### Crystals of four elements: density, volume per atom and formation energy

The table lists the density, volume per atom and formation energy of 9 crystals of four elements, as calculated with PBEsol in VASP 6.6.1. The column of mean atomic mass is taken from the formulae and does not depend on the calculations.

```
crystal      structure  density (g/cm³)  volume per atom (Å³)  mean atomic mass (u)  formation energy (eV/atom)
Ta2NbVC4          Pmm2           10.937                10.511                 69.22                       -0.59
WSiC2O8             Pm            4.635                10.866                 30.33                       -1.23
Al6Ni3PtRu2         Cm            8.029                12.670                 61.27                       -0.75
Sr2HfNbO6         P4/m            6.844                13.165                 54.26                       -3.21
Sc2Al2As3N      I4/mmm            4.615                17.209                 47.83                       -0.85
Zn5PbTe3Se3       P3m1            5.881                27.151                 96.15                       -0.43
Cs2LiInCl6      P4/mmm            3.558                28.013                 60.03                       -1.65
K2Mg2SbAs         Imma            3.084                29.025                 53.91                       -0.63
CsNaPb2Cl6      P4/mmm            3.717                34.979                 78.30                       -1.38
```

Values of volume per atom extend from 10.511 Å³, calculated for Ta2NbVC4, up to 34.979 Å³, calculated for CsNaPb2Cl6. As a rule, crystals whose volume per atom is larger have a lower density.

An exception is formed by Sr2HfNbO6 and WSiC2O8: Sr2HfNbO6 has the larger volume per atom (13.165 Å³ against 10.866 Å³), yet its density is higher (6.844 g/cm³ against 4.635 g/cm³). The greater density of Sr2HfNbO6 relative to WSiC2O8 is due to the higher mean atomic mass of Sr2HfNbO6, 54.26 u as opposed to 30.33 u, which more than offsets its larger volume per atom.